Debye temperature, formation energy and density for a set of crystals that contain sodium

Calculations with PET-MAD-S 1.6 in UPET 0.3.1 provided the Debye temperature, formation energy and density of 9 crystals that contain sodium, which are summarized in the table below.

| crystal | structure | elastic Debye temperature (K) | formation energy (eV/atom) | density (g/cm³) |
|---|---|---|---|---|
| NaYF4 | R-3m | 428.6 | -3.9744 | 3.8 |
| Na2LiSc3S6 | P2/m | 536.5 | -1.8796 | 2.9 |
| NaSc2AgTeSe3 | Pmmm | 319.6 | -1.2853 | 5.3 |
| Na2Mg2SbAs | Pccm | 263.9 | -0.7220 | 3.2 |
| NaLiGa2Te4 | P-42c | 159.5 | -0.7182 | 4.4 |
| Na2AgSb | Cmcm | 208.3 | -0.4485 | 4.4 |
| NaCdP | P6_3mc | 242.3 | -0.3765 | 3.6 |
| NaIn3 | Cu3Au type | 174.3 | -0.1667 | 6.1 |
| Na6ZnGa2 | R-3m | 212.8 | -0.0466 | 2.4 |

- The highest Debye temperature in the table belongs to Na2LiSc3S6, at 536.5 K, and the lowest to NaLiGa2Te4, at 159.5 K.
- There is a general tendency for the Debye temperature to be lower in crystals whose formation energy is higher.
- An exception is found in Na6ZnGa2 and NaLiGa2Te4. The formation energy is -0.0466 eV/atom for Na6ZnGa2 and -0.7182 eV/atom for NaLiGa2Te4, so Na6ZnGa2 has the higher formation energy, while its Debye temperature, 212.8 K, is higher than that of NaLiGa2Te4, 159.5 K.